### Crystals that contain iodine: mean nearest-neighbour distance and band gap

For 12 crystals that contain iodine I calculated mean nearest-neighbour distance and band gap with PBE. The runs were done in VASP, and the results are in the table. Expect the PBE band gaps to be smaller than experiment, as is usual for this method.

```
crystal,structure,mean nearest-neighbour distance (Å),band gap (eV)
FeI3O9,P6_3,1.85,0.80
ZnAl2P2I2,C2,2.44,1.11
Li4AsI,I4/mmm,2.83,0.00
KLiICl,R3m,2.98,3.68
Cs3IO,P6_3/mmc,3.12,1.52
Rb2HfI5Cl,I4mm,3.04,2.10
Rb5ICl4,P4/mmm,3.40,3.86
BaI2,P-62m,3.58,3.07
In4AgAu3I4N4,C2,2.33,0.00
NbI4,P4/mcc,2.95,0.00
Mg2CdPI3,P4/mmm,2.90,0.00
CuRh2P2I2,F-43m,2.41,0.00
```

In most cases, the crystal with the larger band gap also has the larger mean nearest-neighbour distance. Compare FeI3O9 with Li4AsI: band gap 0.80 eV against 0.00 eV, so FeI3O9 has the larger band gap. Its mean nearest-neighbour distance, 1.85 Å, is still smaller than the 2.83 Å of Li4AsI.